## Computed density and mean nearest-neighbour distance of selected crystals that contain carbon

The density and mean nearest-neighbour distance in this table were calculated for 8 crystals that contain carbon with PET-MAD-S 1.6. The calculations were run in UPET.

| crystal | density (g/cm³) | mean nearest-neighbour distance (Å) |
|---|---|---|
| HfTa2C3 (Cmmm) | 13.9 | 2.242 |
| Hf2CN (Pnnm) | 13.2 | 2.267 |
| TiTa3C4 (Cmmm) | 12.2 | 2.208 |
| Hf2TaNbC4 (P2/m) | 12.0 | 2.257 |
| V3W2C5 (I-4m2) | 8.0 | 1.974 |
| ZrNbC2 (R-3m) | 7.2 | 2.276 |
| Cd3Sn3B2C2 (P-6m2) | 6.9 | 2.310 |
| SiC3 (Imm2) | 3.3 | 1.626 |

- The density is highest for HfTa2C3 and lowest for SiC3, with values of 13.9 g/cm³ and 3.3 g/cm³.
- No clear connection between the density and the mean nearest-neighbour distance can be seen among these crystals.
- For the 3 crystals in the table that contain hafnium, the mean density comes to 13.0 g/cm³. The remaining crystals have a mean of 7.5 g/cm³.